Defect formation energy and maximum shift of a host atom in a set of point defects in crystals that contain indium

For 9 point defects in crystals that contain indium, the defect formation energy and maximum shift of a host atom were calculated with PET-OMat-S+D3(BJ) using UPET 0.3.1, and the results are collected in the table below.

```
crystal     crystal structure                                                                         defect  defect formation energy (eV)  max. shift of a host atom (Å)
GaInCu2O4               P-3m1                                            Ga-on-Cu antisite, cell of 32 atoms                         -0.21                            0.1
In5SbAsP3                 R3m                               As-on-P antisite (site 2 of 3), cell of 30 atoms                          0.01                            0.1
GaInO3                    R-3                                            In-on-Ga antisite, cell of 40 atoms                          0.90                            0.2
AlGaInN3                 P3m1  In-on-Ga antisite, −1.5% biaxial strain in the (0001) plane, cell of 24 atoms                          1.46                            0.2
Al3In2Sb5                 R3m                                              In interstitial, cell of 31 atoms                          1.80                            0.2
In2AsP                   P3m1                                                    P vacancy, cell of 35 atoms                          2.20                            0.7
GaInSeS                 P-6m2                                                    S vacancy, cell of 31 atoms                          2.38                            0.3
GaInAg2Se4                I-4                                                   Ga vacancy, cell of 31 atoms                          3.20                            0.4
InN               zinc blende                                                   In vacancy, cell of 31 atoms                          6.46                            0.2
```

The highest defect formation energy in the table belongs to the In vacancy in InN (6.46 eV). The lowest defect formation energy belongs to the Ga-on-Cu antisite in GaInCu2O4 (-0.21 eV). Crystals with a higher defect formation energy tend, on the whole, to have a larger maximum shift of a host atom as well. An exception is the In vacancy in InN compared with the P vacancy in In2AsP: although the defect formation energy of the In vacancy in InN is higher (6.46 eV against 2.20 eV), its maximum shift of a host atom is smaller (0.2 Å against 0.7 Å).

Each defect is neutral, and the energies given correspond to exchange of atoms with the pure elements.